Take 9 crystals of three elements. Their elastic constant C12, elastic constant C11, Young's modulus and transverse speed of sound were worked out with PBE in Quantum ESPRESSO 7.5, and that is what the table shows.

| crystal | structure | C12 (GPa) | C11 (GPa) | Young's modulus (GPa) | transverse speed of sound (km/s) |
|---|---|---|---|---|---|
| La3InSi | Pm-3m | 11 | 90.5 | 52.97 | 2.04 |
| CdAl2O4 | spinel | 148 | 223.8 | 179.12 | 3.67 |
| Sc3PbC | Pm-3m | 41 | 210.2 | 182.99 | 3.52 |
| ZrHfN2 | P4/mmm | 206 | 455.3 | 383.25 | 3.84 |
| CsMnF3 | cubic perovskite | 44 | 89.5 | 70.64 | 2.37 |
| MoSiGe | I4mm | 111 | 339.3 | 352.36 | 4.46 |
| Sr3SnO | Pm-3m | 23 | 86.2 | 84.53 | 2.73 |
| Ta2OsMo | Heusler | 151 | 497.3 | 345.51 | 2.86 |
| InBP2 | P-4m2 | 32 | 169.1 | 137.41 | 3.57 |

Looking across the table, a higher Young's modulus tends to come with a higher transverse speed of sound. An exception is Ta2OsMo: its Young's modulus is higher than that of CdAl2O4 (345.51 GPa against 179.12 GPa), yet its transverse speed of sound is lower (2.86 km/s against 3.67 km/s). The Young's modulus of MoSiGe is 352.36 GPa and that of Ta2OsMo is 345.51 GPa, about the same. Their transverse speeds of sound, though, come out quite different: 4.46 km/s and 2.86 km/s.